## Table of transverse speed of sound, shear modulus and longitudinal speed of sound across crystals that contain carbon

The following table gives calculated transverse speed of sound, shear modulus and longitudinal speed of sound for 8 crystals that contain carbon. The calculations used PET-OMat-S and were carried out in UPET 0.3.1.

| crystal | structure | transverse speed of sound (km/s) | shear modulus (GPa) | longitudinal speed of sound (km/s) |
|---|---|---|---|---|
| TaNbSiC | R3m | 2.062 | 39 | 5.10 |
| HfAlSiC | R3m | 2.651 | 49 | 5.44 |
| Y3TlC | Pm-3m | 3.079 | 64 | 4.89 |
| Ta8NbWC10 | P2/m | 3.553 | 173 | 6.36 |
| Ta3Nb3C5N | C2 | 3.659 | 136 | 6.61 |
| Ta4CrC5 | R-3m | 3.666 | 173 | 6.28 |
| Ge5C3 | P-43m | 3.975 | 89 | 6.58 |
| TiVMoC2 | R3m | 4.254 | 117 | 7.68 |

The longitudinal speed of sound spans a range from 4.89 km/s for Y3TlC up to 7.68 km/s for TiVMoC2. The table shows a positive tendency between transverse speed of sound and longitudinal speed of sound. A higher transverse speed of sound mostly comes with a higher longitudinal speed of sound. A counterexample: Y3TlC (transverse speed of sound 3.079 km/s, longitudinal speed of sound 4.89 km/s) and TaNbSiC (transverse speed of sound 2.062 km/s, longitudinal speed of sound 5.10 km/s). The transverse speed of sound of Y3TlC is higher, yet its longitudinal speed of sound is lower.